Band gap, density and density of states near the Fermi level for crystals that contain cadmium

The table lists the band gap, density and density of states near the Fermi level of 14 crystals that contain cadmium, calculated with PBE in SIESTA.

| crystal | structure | band gap (eV) | density (g/cm³) | DOS within 0.2 eV of the Fermi level (states/eV per atom) |
|---|---|---|---|---|
| CdSnP2 | P3m1 | 0.000 | 4.57 | 0.132 |
| InCdAg2 | Pmm2 | 0.000 | 9.12 | 0.264 |
| AlCd7 | P4/mmm | 0.000 | 7.86 | 0.341 |
| InCd2P | Cmcm | 0.000 | 6.12 | 0.281 |
| Cd3Cu | Cu3Au type | 0.000 | 8.97 | 0.320 |
| MgMn2CdO4 | Pm | 0.000 | 4.56 | 0.098 |
| Ca3Cd | Fm-3m | 0.000 | 2.98 | 0.907 |
| CdCuPb2O4 | P4/mmm | 0.000 | 7.84 | 0.116 |
| CdAg2Au | P3m1 | 0.000 | 11.86 | 0.294 |
| InCd2Ag4Pd | R-3m | 0.000 | 9.62 | 0.287 |
| SrCaCd2O4 | P4/mmm | 0.000 | 5.51 | 0.086 |
| Cd7Sn | P4/mmm | 0.000 | 8.27 | 0.372 |
| Cd7Pb | P4/mmm | 0.000 | 8.91 | 0.378 |
| CdCuSi | P6_3/mmc | 0.000 | 6.52 | 0.382 |

The density is highest for CdAg2Au and lowest for Ca3Cd, at 11.86 g/cm³ and 2.98 g/cm³. Across these crystals, density of states near the Fermi level and density vary without a clear connection. The 3 crystals that contain silver have a mean density of 10.20 g/cm³, the others one of 6.56 g/cm³.